The table below lists the lattice parameter b, lattice parameter c and effective hole mass of 7 crystals of space group Pmmm that contain oxygen, which I calculated with PBE in the unnamed code.

```
crystal     b (Å)   c (Å)  hole mass (mₑ)
ZrHfSiGeO8  6.563  6.7001             2.7
ZrHfTi2O8   6.733  6.7691             2.5
ZrHfGe2O8   6.668  6.7164             2.2
HfSiGe2O8   6.468  6.4709             2.0
SiSn3O8     6.584  6.7035             1.9
ZrHfSn2O8   6.876  6.8953             1.8
SiGe2SnO8   6.413  6.4224             1.5
```

For these crystals, knowing the effective hole mass says little about the lattice parameter b. The smallest effective hole mass in this set is that of SiGe2SnO8 (1.5 mₑ), and the largest is that of ZrHfSiGeO8 (2.7 mₑ).

These calculations do not show whether all of these crystals can be made. Some of them exist only on paper.